# Computed maximum shift of a host atom and outward shift of the neighbours for point defects in crystals that contain silicon

We calculated the maximum shift of a host atom and outward shift of the neighbours of 12 point defects in crystals that contain silicon with LDA in VASP 6.6.1, and the results are listed below.

| crystal | crystal structure | defect | max. shift of a host atom (Å) | mean outward shift of neighbours (Å) |
|---|---|---|---|---|
| SnSiO4 | P-42_1m | Sn-on-Si antisite, cell of 24 atoms | 0.216 | 0.17 |
| Mg2SiGeO6 | R3 | Ge-on-Mg antisite (site 2 of 2), cell of 40 atoms | 0.133 | 0.12 |
| Si5Sn | P-1 | Si vacancy (site 5 of 5), cell of 23 atoms | 2.194 | -0.58 |
| MnCo2Si | Heusler | Co vacancy, cell of 31 atoms | 0.143 | -0.09 |
| SiC | R3m | Si-on-C antisite (site 3 of 5), cell of 40 atoms | 0.308 | 0.23 |
| TiPd2PtSi4 | Pm | Si-on-Pt antisite, cell of 32 atoms | 0.359 | -0.01 |
| PdPtSi2 | Pmn2_1 | Si-on-Pt antisite, +1.6% biaxial strain in the (001) plane, cell of 32 atoms | 0.162 | 0.01 |
| NiPtSi2 | P4mm | Ni vacancy, cell of 31 atoms | 0.129 | -0.02 |
| CoNiSi4 | R-3m | Co-on-Ni antisite, cell of 24 atoms | 0.028 | -0.03 |
| HfTiW2Si4 | Pmm2 | Ti-on-Hf antisite, cell of 32 atoms | 0.060 | -0.04 |
| Si5Ge5Sn2 | Pm | Ge vacancy (site 3 of 5), cell of 23 atoms | 0.314 | -0.27 |
| SiSn | P3m1 | Si-on-Sn antisite (next to 4 Sn), cell of 24 atoms | 0.213 | -0.16 |

In this table, the maximum shift of a host atom and the outward shift of the neighbours show no clear relation to each other. With maximum shift of a host atom values of 0.308 Å and 0.314 Å, the Si-on-C antisite in SiC and the Ge vacancy in Si5Ge5Sn2 are hard to tell apart, but their outward shift of the neighbours of 0.23 Å and -0.27 Å sets them clearly apart.